### Crystals of space group R3m: calculated elastic constant C12, Young's modulus, formation energy and elastic constant C13

For 8 crystals of space group R3m, the elastic constant C12, Young's modulus, formation energy and elastic constant C13 were calculated with MACE-MPA-0 in MACE 0.3.16 and are given in the table.

```
crystal      C12 (GPa)  Young's modulus (GPa)  formation energy (eV/atom)  C13 (GPa)
K4ZnAsP           7.55                   19.8                      -0.427        7.3
In5Sb3AsP        34.05                   47.9                      -0.133       27.3
Li4CdAu2Sn       37.05                   53.1                      -0.477       24.4
AlNi2AuSb2       75.07                   83.0                      -0.243       80.3
Ti7VC4           92.16                  158.9                      -0.641       70.4
MgAlGa3CdO8     119.04                  173.2                      -2.226       92.5
Al2CO           136.44                  202.9                      -1.183       69.6
Co2NiRuSi8      138.15                  113.2                      -0.410      138.5
```

Crystals with a higher elastic constant C12 tend to have a higher Young's modulus. The tendency does not hold for Co2NiRuSi8 and MgAlGa3CdO8. Although Co2NiRuSi8 has a higher elastic constant C12, 138.15 GPa against 119.04 GPa, its Young's modulus of 113.2 GPa is lower than the 173.2 GPa of MgAlGa3CdO8. Co2NiRuSi8 has the highest elastic constant C12 in the set, 138.15 GPa, while K4ZnAsP has the lowest elastic constant C12, 7.55 GPa. Al2CO and Co2NiRuSi8 have nearly the same elastic constant C12 (136.44 GPa and 138.15 GPa) but clearly different Young's moduli (202.9 GPa and 113.2 GPa).